# Calculated volume per atom and density of states near the Fermi level of crystals of space group C2/m

For each of 11 crystals of space group C2/m, the volume per atom and density of states near the Fermi level given in the table were obtained from PBEsol calculations carried out with VASP.

```
crystal    volume per atom (Å³)  DOS within 0.2 eV of the Fermi level (states/eV per atom)
CoNiB2                      7.7                                                      0.478
Hf2Ti3N5                   10.2                                                      0.396
FeCo2Ni3                   10.5                                                      1.093
TaNb4C5                    11.0                                                      0.347
Al5Ni                      14.6                                                      0.380
Ta5Ag3                     17.3                                                      0.847
KSrFe4As4                  18.0                                                      0.771
Bi4SbIO4                   20.3                                                      0.083
Li3Al2Bi2                  22.7                                                      0.221
Pt2WTe6                    25.0                                                      0.636
Bi                         32.3                                                      0.547
```

No consistent tendency in the density of states near the Fermi level can be read from the volume per atom for this set of crystals. The highest density of states near the Fermi level in the table belongs to FeCo2Ni3, with 1.093 states/eV per atom. At the other end of the range lies Bi4SbIO4, with 0.083 states/eV per atom. Of the crystals in the table, 3 contain bismuth. Their density of states near the Fermi level averages 0.284 states/eV per atom, against 0.619 states/eV per atom for the others.